In this section we compare 8 crystals of space group Pmm2. With PET-OMat-S in UPET, we calculate their density and volume per atom, which the table lists. We obtain the mean atomic mass from the formula, not from the calculations.

| crystal | mean atomic mass (u) | density (g/cm³) | volume per atom (Å³) |
|---|---|---|---|
| Mn2Fe3Co3 | 57 | 9.195 | 10.3 |
| In3CuAg3Sn | 106 | 8.358 | 21.1 |
| HfTi2TaSi4 | 71 | 7.429 | 15.9 |
| SiSn4C3 | 67 | 5.780 | 19.4 |
| Mg2ScTa | 69 | 5.467 | 20.8 |
| Si3Sn4Pb | 96 | 5.201 | 30.6 |
| Sr2Cu2SiGe | 67 | 4.792 | 23.3 |
| AlGaAsP | 51 | 3.787 | 22.2 |

Mn2Fe3Co3 has the highest density in the table (9.195 g/cm³), and AlGaAsP has the lowest density (3.787 g/cm³). Most crystals follow one pattern here: the higher the density, the smaller the volume per atom. The trend breaks for In3CuAg3Sn and SiSn4C3. Although the density of In3CuAg3Sn is higher (8.358 g/cm³, compared with 5.780 g/cm³ for SiSn4C3), the volume per atom of In3CuAg3Sn is larger (21.1 Å³, compared with 19.4 Å³). Why is In3CuAg3Sn denser than SiSn4C3 when its volume per atom is larger? Its atoms weigh 106 u on average, while those of SiSn4C3 weigh 67 u. With density given by mean atomic mass over volume per atom, the heavier atoms outweigh the larger volume. The same happens with Si3Sn4Pb and AlGaAsP. Si3Sn4Pb has the higher density, at 5.201 g/cm³ compared with 3.787 g/cm³ for AlGaAsP, but its volume per atom is larger, at 30.6 Å³ against 22.2 Å³. In Si3Sn4Pb each atom has more room than in AlGaAsP, but the atoms are heavier, at 96 u on average against 51 u. Density is mean atomic mass divided by volume per atom, so the greater mass makes Si3Sn4Pb the denser of the two. Calculations of this kind do not show whether all of these crystals can be made, and some of them exist only on paper.